Crystals that contain lithium, calculated band gap and maximum atomic spin moment

The table below lists the band gap and maximum atomic spin moment of 10 crystals that contain lithium, calculated at the HSEsol level with VASP 6.6.1. All structures were first relaxed at the PBE level. Unlike the other columns, the mean atomic mass is fixed by the formula and not calculated.

| crystal | mean atomic mass (u) | band gap (eV) | max. spin moment of an atom (μB) |
|---|---|---|---|
| Li3Ni2SbO6 (C2/c) | 29.66 | 2.5 | 1.675 |
| Li2MgMn3O8 (R-3m) | 23.64 | 3.3 | 3.039 |
| LiCrAsBr (P3m1) | 53.44 | 1.1 | 3.370 |
| LiCrAsI (P3m1) | 65.19 | 0.5 | 3.401 |
| K2LiFeF6 (P-3m1) | 25.50 | 4.9 | 4.306 |
| LiTl2FeF6 (P-3m1) | 58.55 | 4.3 | 4.308 |
| Rb2LiFeF6 (P-3m1) | 34.77 | 4.9 | 4.309 |
| Cs2LiFeF6 (P-3m1) | 44.26 | 5.0 | 4.313 |
| Na2LiFeF6 (P-3m1) | 22.28 | 4.8 | 4.322 |
| Li6MnCl8 (Fm-3m) | 25.35 | 5.4 | 4.545 |

Li6MnCl8 shows the largest maximum atomic spin moment in the table, at 4.545 μB, whilst Li3Ni2SbO6 shows the smallest, at 1.675 μB. The data suggest that the band gap is generally larger for crystals with a larger maximum atomic spin moment. LiCrAsI and Li3Ni2SbO6 are an exception: the maximum atomic spin moment of LiCrAsI is larger (3.401 μB against 1.675 μB), but its band gap of 0.5 eV is smaller than that of Li3Ni2SbO6 (2.5 eV). Down one group of the periodic table, the maximum atomic spin moment does not follow a single trend: Na2LiFeF6 4.322 μB, K2LiFeF6 4.306 μB, Rb2LiFeF6 4.309 μB, Cs2LiFeF6 4.313 μB. For the 5 entries that contain iron, the mean maximum atomic spin moment is 4.312 μB. The remaining entries have a mean of 3.206 μB.